**Crystals that contain fluorine: band gaps**

The table lists the band gaps of 9 crystals that contain fluorine, calculated with AM05 in VASP 6.6.1. The structures come from a prior relaxation with PBE. The mean atomic mass is not a result of the calculations but follows from the formula.

\begin{tabular}{lrrr}
\hline
crystal & structure & band gap (eV) & mean atomic mass (u) \\
\hline
ZnF2 & P4\_2/mnm & 3.454 & 34 \\
CsTlF3 & Fm-3m & 2.199 & 79 \\
CaCdF4 & P4/mmm & 4.025 & 38 \\
Cs3FeF6 & Fm-3m & 1.443 & 57 \\
CsAgF3 & I4/mcm & 0.000 & 60 \\
CdF2 & P4\_2/mnm & 2.873 & 50 \\
LiScF4 & R-3m & 5.932 & 21 \\
KZnF3 & cubic perovskite & 3.633 & 32 \\
Cs3AlF6 & Fm-3m & 6.279 & 54 \\
\hline
\end{tabular}

A larger band gap tends to go with a lower mean atomic mass. Cs3AlF6 breaks the pattern relative to ZnF2. Its band gap is larger (6.279 eV against 3.454 eV), and still its mean atomic mass is higher (54 u against 34 u). The band gap ranges from 0.000 eV for CsAgF3 to 6.279 eV for Cs3AlF6.